Crystals that contain lithium, calculated effective hole mass, elastic constant C33 and volume per atom

Below are effective hole mass, elastic constant C33 and volume per atom for 9 crystals that contain lithium. These are calculated values, obtained with PBE in CP2K 2026.2. The atomic mass column is taken from the formula. It was not calculated.

| crystal | structure | mean atomic mass (u) | hole mass (mₑ) | C33 (GPa) | volume per atom (Å³) |
|---|---|---|---|---|---|
| CsLiTeO4 | I-4 | 47.3 | 2.88 | 36.4 | 21.819 |
| LiNbO3 | R3c | 29.6 | 2.03 | 199.3 | 10.984 |
| Li2PdH4 | I4/mmm | 17.8 | 1.23 | 65.5 | 9.658 |
| LiYTe2 | R3m | 87.8 | 1.05 | 22.9 | 37.429 |
| Li5BrCl4 | R-3m | 25.6 | 0.88 | 62.3 | 17.998 |
| NaLiS2 | P6_3/mmc | 23.5 | 0.77 | 59.7 | 20.189 |
| LiSbS2 | P-3m1 | 48.2 | 0.69 | 75.2 | 21.197 |
| LiY3Te2S3 | P-62m | 69.4 | 0.63 | 48.2 | 38.875 |
| Li6BiSb | R-3m | 46.5 | 0.21 | 90.6 | 18.435 |

LiNbO3 has the highest elastic constant C33 in the table, at 199.3 GPa. LiYTe2 has the lowest, at 22.9 GPa. A larger volume per atom tends to go with a lower elastic constant C33. This is a tendency, not a strict rule. The tendency does not hold for LiSbS2 and Li5BrCl4. Here LiSbS2 has the larger volume per atom, 21.197 Å³ against 17.998 Å³, but a higher elastic constant C33, 75.2 GPa against 62.3 GPa. Another case is Li6BiSb compared with Li2PdH4. Li6BiSb has the larger volume per atom of the two, 18.435 Å³, while Li2PdH4 has 9.658 Å³. However, the elastic constant C33 of Li6BiSb is 90.6 GPa, which is higher than the value for Li2PdH4, 65.5 GPa. Mean elastic constant C33: 35.8 GPa for the 3 crystals that contain tellurium, 92.1 GPa for the rest.